Calculated mean nearest-neighbour distance and maximum atomic spin moment of 6 films with (100) faces that contain aluminium are given below. Method: PBEsol. Program: VASP 6.6.1.

| crystal | crystal structure | film | mean nearest-neighbour distance (Å) | max. spin moment of an atom (μB) |
|---|---|---|---|---|
| Y5Mn5Al3Ga2(100) | – | 10 Å, Ga at the surface | 2.59 | 2.785 |
| YMnAl(100) | – | 10 Å, Al at the surface | 2.59 | 2.670 |
| PrAl2Au2(100) | P4/nmm | 4.4 Å | 2.62 | 2.176 |
| AlCo2Pt(100) | I4/mmm | 5.5 Å | 2.51 | 1.452 |
| AlCo2Ni(100) | I4/mmm | 7.0 Å | 2.41 | 1.372 |
| AlCo3Ru2(100) | – | 9 Å, Al at the surface | 2.44 | 1.291 |

In most cases, the larger the maximum atomic spin moment, the larger the mean nearest-neighbour distance. Compare Y5Mn5Al3Ga2(100) and PrAl2Au2(100): maximum atomic spin moment 2.785 μB against 2.176 μB, mean nearest-neighbour distance 2.59 Å against 2.62 Å. Here the larger maximum atomic spin moment comes with a mean nearest-neighbour distance that is smaller.